Calculated mean nearest-neighbour distance and density for crystals that contain silicon

This entry gives mean nearest-neighbour distance and density for 12 crystals that contain silicon. The values come from PBE calculations in GPAW. Mean atomic mass does not depend on the calculations. The formula fixes it. The calculations say nothing about whether all these crystals can be made. Several are hypothetical.

| crystal | mean nearest-neighbour distance (Å) | density (g/cm³) | mean atomic mass (u) |
|---|---|---|---|
| SrCa2MgSi2 (P2_1/c) | 2.884 | 2.5 | 41.38 |
| NbMoSi2Ge2 (Cm) | 2.680 | 7.2 | 65.05 |
| ZrTiSi2Ge2 (F222) | 2.658 | 5.8 | 56.75 |
| NbW2Si5Ge (Cm) | 2.646 | 8.7 | 74.85 |
| W2MoSi5Ge (P1) | 2.573 | 9.0 | 75.19 |
| ZrNiPtSi2 (I-4m2) | 2.460 | 8.8 | 80.23 |
| Ti3NiSi4 (Pmc2_1) | 2.442 | 4.5 | 39.33 |
| CoIr2RuSi8 (P2/m) | 2.374 | 7.2 | 64.09 |
| HfTiSi2C4 (P3m1) | 1.962 | 5.4 | 41.32 |
| Mg4SiSn3N8 (P3m1) | 1.956 | 4.6 | 37.09 |
| Si4GeC3 (Pm) | 1.857 | 3.4 | 27.63 |
| ZrSi2GeO8 (P2/m) | 1.852 | 5.0 | 29.00 |

The largest mean nearest-neighbour distance is that of SrCa2MgSi2, at 2.884 Å. The smallest mean nearest-neighbour distance is that of ZrSi2GeO8, at 1.852 Å. The mean nearest-neighbour distance follows the mean atomic mass in most cases. A higher mean atomic mass tends to mean a larger mean nearest-neighbour distance. Compare ZrNiPtSi2 with SrCa2MgSi2. ZrNiPtSi2 has the higher mean atomic mass (80.23 u against 41.38 u), but its mean nearest-neighbour distance is smaller (2.460 Å against 2.884 Å).